# A table of maximum zone-centre phonon frequency without LO shift and band gap for crystals that contain bromine

The maximum zone-centre phonon frequency without LO shift and band gap in this table came from LDA calculations run in GPAW, one for each of the 10 crystals that contain bromine.

\begin{tabular}{lrrr}
\hline
crystal & structure & max. phonon at Γ, no LO shift (cm⁻¹) & band gap (eV) \\
\hline
CsPbBr2Cl & P4/mmm & 149 & 1.14 \\
Cu2AsBr & R3m & 292 & 0.00 \\
RbNaPb2Br6 & P4/mmm & 173 & 1.09 \\
TlBr & CsCl type & 47 & 1.31 \\
CsSnI2Br & P4/mmm & 78 & 0.00 \\
AgBr & rock salt & 98 & 0.37 \\
TiBrCl & P4/nmm & 249 & 0.29 \\
Au4BrN & P-43m & 681 & 1.02 \\
CsPbIBr2 & P4/mmm & 105 & 0.96 \\
CsPbHBr2 & P4/mmm & 109 & 0.00 \\
\hline
\end{tabular}

Here maximum zone-centre phonon frequency without LO shift did not follow band gap in either direction in any clear way.